**Band gaps for crystals that contain lead**

This table collects 7 crystals that contain lead together with their band gaps. The values come from calculations with MS2, run in GPAW. Before these calculations, the crystal structures had been relaxed with a different method, r2SCAN. The mean atomic mass in the table is not a result of the calculations. It follows directly from the chemical formula.

\begin{tabular}{lrrr}
\hline
crystal & structure & band gap (eV) & mean atomic mass (u) \\
\hline
Au2Pb & cubic Laves & 0.00 & 200.38 \\
Ge2PbTe3 & Immm & 0.49 & 122.54 \\
Ta3Ge2PbC2 & Cmm2 & 0.00 & 114.92 \\
Nb6InPb & Pm-3 & 0.00 & 109.93 \\
WPbO4 & I4\_1/a & 3.27 & 75.84 \\
Hf2SiPbO8 & Pm & 1.83 & 60.02 \\
PbSO3 & P2\_1/m & 3.50 & 57.45 \\
\hline
\end{tabular}

As a general tendency, the mean atomic mass is lower where the band gap is larger. The trend is not followed by Ge2PbTe3 and Nb6InPb. The band gap of Ge2PbTe3 is larger (0.49 eV, against 0.00 eV for Nb6InPb), while the mean atomic mass of Ge2PbTe3, at 122.54 u, is higher than the 109.93 u of Nb6InPb.